We ran PBEsol calculations in Quantum ESPRESSO for 13 crystals that contain arsenic. The table shows the resulting density and volume per atom. The column for mean atomic mass comes from the formula alone.

| crystal | density (g/cm³) | volume per atom (Å³) | mean atomic mass (u) |
|---|---|---|---|
| BaMg2AsP (P3m1) | 3.80 | 25.507 | 58.4 |
| Al5SbAs2P2 (I-4m2) | 3.39 | 22.970 | 46.8 |
| Al3Ga2Sb4As (Imm2) | 4.72 | 27.516 | 78.2 |
| SrNi2As2 (P4/nmm) | 7.01 | 16.809 | 71.0 |
| B5As2P3 (R3m) | 3.98 | 12.377 | 29.7 |
| CaIr2As2 (I4/mmm) | 10.20 | 18.703 | 114.9 |
| Al5GaAs3P3 (P3m1) | 3.35 | 21.603 | 43.5 |
| Ca2MgAsN (P4/mmm) | 3.41 | 18.822 | 38.7 |
| Al4SbAsP2 (Cm) | 3.31 | 22.965 | 45.8 |
| GaAs (Pa-3) | 5.78 | 20.794 | 72.3 |
| B2SbAs (P-4m2) | 5.78 | 15.674 | 54.6 |
| In5SbAs2P2 (I-4m2) | 5.35 | 28.186 | 90.8 |
| In3AsP2 (I-4m2) | 5.07 | 26.257 | 80.2 |

CaIr2As2 has the highest density here (10.20 g/cm³). Al4SbAsP2 has the lowest (3.31 g/cm³). In this table, density and mean atomic mass tend to rise together. B2SbAs breaks the pattern when set beside Al3Ga2Sb4As. Its density is higher (5.78 g/cm³ against 4.72 g/cm³). Its mean atomic mass, however, is lower (54.6 u against 78.2 u). The atoms of Al3Ga2Sb4As are heavier than those of B2SbAs. Even so, Al3Ga2Sb4As is less dense. Each atom of Al3Ga2Sb4As takes up 27.516 Å³, while each atom of B2SbAs takes up 15.674 Å³. The larger volume per atom fully accounts for the lower density. Among the entries, 7 contain phosphorus. Their density averages 4.04 g/cm³, while the other crystals average 6.15 g/cm³.